The minimum direct gap, mean nearest-neighbour distance and density of crystals that contain selenium

With r2SCAN in VASP, the minimum direct gap, mean nearest-neighbour distance and density were calculated for 10 crystals that contain selenium, and the table collects the results.

```
crystal          structure  minimum direct gap (eV)  mean nearest-neighbour distance (Å)  density (g/cm³)
Mg2BeSeS2             P3m1                      3.3                               2.3009            2.657
Rb2Se         antifluorite                      2.5                               3.4867            3.179
Al2GaInSe6              Cm                      1.8                               2.4264            4.174
TaNbSe5               Pmm2                      0.9                               2.3849            4.736
ZnSe              P4_2/mnm                      2.0                               2.4285            5.013
MgCd3TeSe3            P3m1                      1.2                               2.6497            5.031
ZnCu2GeSe2S2            C2                      0.4                               2.3089            5.038
Zn4Te2SeS            P-42m                      1.4                               2.4596            5.282
Zn2Cd2Te2SeS          Pmm2                      1.0                               2.5312            5.397
SnPb4Se5            I4/mmm                      0.3                               3.0506            7.667
```

On the whole, the minimum direct gap falls as the density rises, though not in every case. A counterexample is Zn4Te2SeS, whose density of 5.282 g/cm³ is higher than the 4.736 g/cm³ of TaNbSe5, while its minimum direct gap, 1.4 eV, is larger than the 0.9 eV found for TaNbSe5.

Of the crystals listed, Mg2BeSeS2 has the largest minimum direct gap, at 3.3 eV, and SnPb4Se5 the smallest minimum direct gap, at 0.3 eV. The density hardly separates ZnSe from ZnCu2GeSe2S2, at 5.013 g/cm³ and 5.038 g/cm³, while the minimum direct gap does, at 2.0 eV and 0.4 eV.